**Calculated density and volume per atom of crystals that contain oxygen**

Calculations with BLYP+D3(BJ) in GPAW 26.7.0 give the density and volume per atom for the 6 crystals that contain oxygen in the table below. We include the mean atomic mass for reference. It comes from the chemical formula, not from the calculations.

```
crystal,structure,density (g/cm³),mean atomic mass (u),volume per atom (Å³)
BaTiO3,P4mm,5.88,46.64,13.2
SnO2,rutile,6.77,50.24,12.3
MgO,rock salt,3.70,20.15,9.1
HfO2,fluorite,10.71,70.16,10.9
NiO,rock salt,6.57,37.35,9.4
CdO,rock salt,8.01,64.20,13.3
```

Of all the crystals in the table, HfO2 has the highest density, 10.71 g/cm³, and MgO the lowest, 3.70 g/cm³. On the whole, the mean atomic mass is higher where the density is higher, although this is a tendency and not a strict rule.

One exception: NiO has a higher density than BaTiO3 (6.57 g/cm³ against 5.88 g/cm³), while its mean atomic mass is lower (37.35 u against 46.64 u). Density is mean atomic mass over volume per atom. In BaTiO3 the atoms are heavier than in NiO, but they are also spread out more, 13.2 Å³ versus 9.4 Å³ per atom, and that is what makes BaTiO3 the less dense crystal.